For 7 crystals of space group R3c that contain oxygen, we calculated the lattice parameter c, Young's modulus and Poisson's ratio with MACE-MPA-0 as implemented in MACE 0.3.16.

| crystal | c (Å) | Young's modulus (GPa) | Poisson's ratio |
|---|---|---|---|
| ScAlO3 | 13.330 | 259 | 0.2597 |
| CrGaO3 | 13.679 | 227 | 0.3157 |
| ScGaO3 | 13.950 | 196 | 0.3060 |
| ScInO3 | 14.632 | 187 | 0.3077 |
| CrFeO3 | 13.771 | 173 | 0.3016 |
| VInO3 | 14.060 | 166 | 0.3464 |
| MgPbO3 | 14.542 | 164 | 0.2763 |

- There is a tendency for the lattice parameter c to be smaller where the Young's modulus is higher.
- A departure from this pattern appears for ScInO3 and VInO3. The Young's modulus is higher for ScInO3 (187 GPa) than for VInO3 (166 GPa), yet the lattice parameter c is larger for ScInO3 (14.632 Å) than for VInO3 (14.060 Å).
- Moving one element down its group gives the series ScAlO3 13.330 Å, ScGaO3 13.950 Å, ScInO3 14.632 Å, and the lattice parameter c grows at every step.